For 14 crystals of the CsCl type, the net spin moment per atom and Fermi velocity below were calculated with PBE in FLEUR. Geometries were relaxed with PBEsol in a preceding step.

| crystal | net moment per atom (μB) | mean Fermi velocity (×10⁵ m/s) |
|---|---|---|
| AlFe | 0.4 | 3.23 |
| MnZn | 1.4 | 2.88 |
| MnRh | 2.0 | 3.91 |
| CuRh | 0.5 | 3.24 |
| LiGd | 3.9 | 2.67 |
| GdMg | 3.8 | 2.86 |
| DyAl | 2.4 | 0.41 |
| GdGa | 3.6 | 4.17 |
| TiCu | 0.4 | 2.99 |
| MnCo | 2.0 | 3.04 |
| VFe | 0.4 | 2.85 |
| FePd | 1.7 | 2.90 |
| GdCd | 3.8 | 3.11 |
| FePt | 1.7 | 3.22 |

GdGa has the highest Fermi velocity in the table (4.17 ×10⁵ m/s), and DyAl has the lowest (0.41 ×10⁵ m/s). Across these entries, Fermi velocity and net spin moment per atom vary without a clear connection. TiCu and MnCo have nearly the same Fermi velocity (2.99 ×10⁵ m/s and 3.04 ×10⁵ m/s) but clearly different net spin moment per atom: 0.4 μB against 2.0 μB.